**Computed substitution energy and distance to the site's neighbours of manganese-doped crystals**

For 9 manganese-doped crystals, the substitution energy and distance to the site's neighbours given below were computed with UPET at the PET-OMat-S level.

| crystal | crystal structure | defect | substitution energy (eV) | mean distance to neighbours (Å) |
|---|---|---|---|---|
| TaCo3 | Cu3Au type | Mn-doped, cell of 32 atoms | 0.42 | 2.592 |
| WSi2 | P6_222 | Mn-doped, cell of 27 atoms | 0.12 | 2.583 |
| LiH | R-3m | Mn-doped, −2.4% biaxial strain in the (111) plane, cell of 32 atoms | 1.68 | 1.743 |
| HfN | rock salt | Mn-doped, cell of 32 atoms | 2.69 | 2.280 |
| Mo3Te4 | R-3 | Mn-doped, cell of 28 atoms | -0.09 | 2.685 |
| CoNi3Si8 | Pm-3m | Mn-doped, cell of 24 atoms | 0.56 | 2.313 |
| ReSi | P2_13 | Mn-doped, cell of 32 atoms | -0.43 | 2.709 |
| NbRu2Mo | P4/mmm | Mn-doped, cell of 32 atoms | -0.18 | 2.716 |
| TiWSi2 | P-6m2 | Mn-doped, cell of 36 atoms | -0.56 | 2.459 |

The substitution energy ranges from -0.56 eV for Mn-doped TiWSi2 to 2.69 eV for Mn-doped HfN. A larger distance to the site's neighbours is, for the most part, accompanied by a lower substitution energy. This tendency is not without exceptions. Although Mn-doped Mo3Te4 has the larger distance to the site's neighbours (2.685 Å against 2.459 Å for Mn-doped TiWSi2), its substitution energy of -0.09 eV is higher than that of Mn-doped TiWSi2, -0.56 eV. Although Mn-doped HfN and Mn-doped CoNi3Si8 have nearly the same distance to the site's neighbours (2.280 Å and 2.313 Å), their substitution energy differs clearly, at 2.69 eV and 0.56 eV. Crystals that contain silicon, 4 in number, show a mean substitution energy of -0.08 eV, whereas the others show a mean of 0.90 eV. Defect energies are reported for neutral defects, with atoms exchanged against the pure elements.